## Results for crystals of space group R3m: densities of states near the Fermi level

For 16 crystals of space group R3m, the densities of states near the Fermi level were calculated with AM05 using VASP. The results are tabulated below. The geometries came from an earlier relaxation with PBEsol. The mean atomic mass column followed directly from each formula and was not calculated. Some of the crystals here exist only on paper, and the calculations did not indicate which of them can be made.

```
crystal,DOS within 0.2 eV of the Fermi level (states/eV per atom),mean atomic mass (u)
CdSiP2,0.27,51
CdGeP2,0.25,62
CdPbP2,0.19,95
CoNi2Pd2,1.36,78
NbVSiC,0.90,46
Ga4InAs2N3,0.11,59
Al5NiCu,0.36,37
Ta3Nb2C5,0.44,79
NiCuAgSn,0.41,87
ZrNbSiC,0.66,56
CdSnP2,0.13,73
NiPtTe2,0.50,127
Zr2Hf2C3N,0.16,74
ZnRuP2,0.71,57
MgGeAsP,0.35,51
Nb2Ge3C5,0.36,46
```

In this set, the mean atomic mass did not follow the density of states near the Fermi level in any clear way. Of all entries, CoNi2Pd2 gave the highest density of states near the Fermi level (1.36 states/eV per atom) and Ga4InAs2N3 the lowest (0.11 states/eV per atom).